Listed below are the longitudinal speed of sound, volume per atom and Young's modulus of 9 crystals that contain silver. All values are calculated, with PET-OMat-S as the method and UPET 0.3.1 as the program.

| crystal | structure | longitudinal speed of sound (km/s) | volume per atom (Å³) | Young's modulus (GPa) |
|---|---|---|---|---|
| VAgTe2 | R-3m | 2.925 | 24.20 | 23.3 |
| Ag2HgSiTeSe3 | Cm | 3.184 | 28.08 | 38.3 |
| NiAg3 | Cmmm | 3.912 | 15.98 | 89.8 |
| GdAgPb | P6_3/mmc | 3.049 | 25.51 | 74.6 |
| Co2AgPd | P2/m | 4.751 | 13.90 | 152.9 |
| CuAg2Ru | P3m1 | 4.417 | 15.24 | 127.0 |
| Ga3Ag2 | P-3m1 | 3.244 | 19.40 | 24.0 |
| AgW3 | P2/m | 4.367 | 16.43 | 183.4 |
| AgPd2Sn | P4/mmm | 3.949 | 17.25 | 88.9 |

In general, the higher the Young's modulus, the higher the longitudinal speed of sound, with some exceptions. The comparison of GdAgPb with Ga3Ag2 runs against this tendency. Although the Young's modulus of GdAgPb is higher, at 74.6 GPa compared with 24.0 GPa, its longitudinal speed of sound of 3.049 km/s is lower than the 3.244 km/s of Ga3Ag2. Of the crystals in the table, AgW3 has the highest Young's modulus, at 183.4 GPa, and VAgTe2 the lowest, at 23.3 GPa.